### Table of distance to the site's neighbours and maximum gap near the Fermi level for point defects in crystals that contain tungsten

We computed the distance to the site's neighbours and maximum gap near the Fermi level of 18 point defects in crystals that contain tungsten at the r2SCAN level in the unnamed plane-wave code, and the table gathers the values.

```
crystal    crystal structure                             defect  mean distance to neighbours (Å)  max. gap near the Fermi level (eV)
WMoTe4                     –  Sb-doped, sheet, cell of 36 atoms                             2.77                                 1.1
WMoSe4                     –  Sb-doped, sheet, cell of 36 atoms                             2.76                                 1.4
BaCaW2O8                 I-4         Sr-doped, cell of 48 atoms                             2.64                                 4.8
WMoSe2S2                   –  As-doped, sheet, cell of 36 atoms                             2.55                                 1.5
WMoS4                      –  Se-doped, sheet, cell of 36 atoms                             2.54                                 1.8
WTeSe                      –  Cl-doped, sheet, cell of 36 atoms                             2.52                                 1.3
Ag2WSe4                    –  Nb-doped, sheet, cell of 28 atoms                             2.44                                 1.2
SrWO4                 I4_1/a         Lu-doped, cell of 24 atoms                             2.37                                 3.7
CaWO4                 I4_1/a         Mg-doped, cell of 24 atoms                             2.34                                 4.3
Cu2WP2Cl2                  –  Nb-doped, sheet, cell of 28 atoms                             2.34                                 0.5
MgWO4                   P2/c         Se-doped, cell of 24 atoms                             2.29                                 2.2
BaWO4                 I4_1/a          S-doped, cell of 24 atoms                             2.19                                 3.9
ZnWO4                   P2/c         Hf-doped, cell of 24 atoms                             2.09                                 3.4
WSnO5                     Cm         Hf-doped, cell of 42 atoms                             2.05                                 2.5
WMoO6                 P4/nmm          F-doped, cell of 32 atoms                             1.97                                 0.5
Mg3WN4                Pmn2_1         Ta-doped, cell of 32 atoms                             1.94                                 3.9
HfW2O8                 P-3m1         Ta-doped, cell of 33 atoms                             1.85                                 4.1
W3MoO12                   P4                            4.17% N                             1.79                                 0.6
```

We find no clear relation between the distance to the site's neighbours and the maximum gap near the Fermi level in this table. The mean maximum gap near the Fermi level is 1.1 eV among the 6 entries that contain molybdenum and 3.0 eV among those that do not. F-doped WMoO6 (1.97 Å) and Ta-doped Mg3WN4 (1.94 Å) match closely in distance to the site's neighbours. Their maximum gap near the Fermi level, however, is 0.5 eV and 3.9 eV, respectively.